Calculated minimum optical phonon frequency, density and lattice parameter a of crystals of space group I4mm that contain nitrogen

For 7 crystals of space group I4mm that contain nitrogen, the minimum optical phonon frequency, density and lattice parameter a were calculated with PBEsol, using the unnamed plane-wave code. The values are collected below.

```
crystal     min. optical phonon at Γ (cm⁻¹)  density (g/cm³)   a (Å)
YSc3AlN5                            -169.82            4.665  3.2092
YSc3GaN5                            -143.90            5.200  3.2267
Ti2NbC2N                             210.23            6.196  3.0620
Zr2NbCN2                             162.97            7.502  3.2034
HfTi2N2O                             134.07            8.625  3.0704
HfNbVN3                              100.86            9.740  3.0721
HfTa2Nb2N5                            53.63           12.338  3.0983
```

Sorting by minimum optical phonon frequency roughly sorts by lattice parameter a as well, but in the opposite direction. Zr2NbCN2 and HfNbVN3 go the other way. Although the minimum optical phonon frequency of Zr2NbCN2 is higher (162.97 cm⁻¹ versus 100.86 cm⁻¹), its lattice parameter a of 3.2034 Å is larger than the 3.0721 Å found for HfNbVN3. The highest minimum optical phonon frequency in the set belongs to Ti2NbC2N at 210.23 cm⁻¹, the lowest to YSc3AlN5 at -169.82 cm⁻¹. A few words on reading the phonon table: any frequency listed as negative is really imaginary, and an imaginary mode shows that the structure is not stable in this form.